### Minimum direct gaps for a set of crystals of three elements

Calculations with RPBE+D3(BJ) in PySCF provided the minimum direct gaps of 10 crystals of three elements, which are summarized in the table below. These calculations start from structures that had previously been relaxed with PBE. Note on the table: the mean atomic mass follows from the formula and is not an output of the calculations.

| crystal | mean atomic mass (u) | minimum direct gap (eV) |
|---|---|---|
| Cd3HgTe4 (Pm) | 131.03 | 0.4 |
| Cd3HgSe4 (Pm) | 106.71 | 0.2 |
| Cd3HgS4 (Pm) | 83.26 | 0.7 |
| CsAgCl2 (Cmcm) | 77.92 | 2.8 |
| Cs2PbCl6 (Fm-3m) | 76.19 | 1.5 |
| Cs2TeCl6 (Fm-3m) | 67.35 | 2.9 |
| InPS4 (I-4) | 45.67 | 2.5 |
| Si3SnC4 (P3m1) | 31.38 | 2.7 |
| GeSiC2 (P3m1) | 31.18 | 3.3 |
| Si3GeC4 (P3m1) | 25.62 | 2.8 |

The largest minimum direct gap in the table belongs to GeSiC2, at 3.3 eV, and the smallest to Cd3HgSe4, at 0.2 eV. There is a general tendency for the mean atomic mass to be lower in crystals whose minimum direct gap is larger.

Not every pair follows the rule. For CsAgCl2 the minimum direct gap is 2.8 eV and for InPS4 it is 2.5 eV, yet the mean atomic mass of CsAgCl2 (77.92 u) is higher than that of InPS4 (45.67 u). For Cd3HgS4 0.7 eV, Cd3HgSe4 0.2 eV, Cd3HgTe4 0.4 eV, where a single element is exchanged for heavier members of its group, the minimum direct gap shows no steady trend.